Shear modulus and volume per atom of crystals of space group P1

Ran 12 crystals of space group P1 in UPET 0.3.1 with PET-MAD-S 1.6+D3(BJ). The table lists the resulting shear modulus and volume per atom. The mean atomic mass column comes from the formula, not from the calculations.

| crystal | mean atomic mass (u) | shear modulus (GPa) | volume per atom (Å³) |
|---|---|---|---|
| Nb2Br3Cl5 | 60 | 9 | 26.29 |
| Sc5Ga2InN8 | 37 | 59 | 12.96 |
| Al4GaInN6 | 31 | 112 | 11.23 |
| GeSnTe3S | 101 | 13 | 32.52 |
| Y2AlGa2InN6 | 45 | 62 | 13.60 |
| ZrHfBr7Cl | 86 | 8 | 31.65 |
| AlGa3In2AsP5 | 58 | 41 | 22.06 |
| Al2Ga3InN6 | 38 | 106 | 11.56 |
| HfTiBrCl7 | 55 | 7 | 26.73 |
| Zr2Br5Cl3 | 69 | 7 | 30.59 |
| Zr2Br7Cl | 78 | 7 | 31.61 |
| Zr2Br3Cl5 | 60 | 7 | 29.40 |

Most crystals here follow one pattern. The higher the shear modulus, the smaller the volume per atom. A few break it. One case that does not fit: GeSnTe3S against HfTiBrCl7. The shear modulus of GeSnTe3S is higher (13 GPa against 7 GPa). Its volume per atom is larger (32.52 Å³ against 26.73 Å³). ZrHfBr7Cl also goes against the trend when compared with Zr2Br3Cl5. Its shear modulus is higher (8 GPa vs. 7 GPa). Yet its volume per atom is larger (31.65 Å³ vs. 29.40 Å³). 4 crystals contain nitrogen. Their mean shear modulus is 85 GPa. The others average 12 GPa.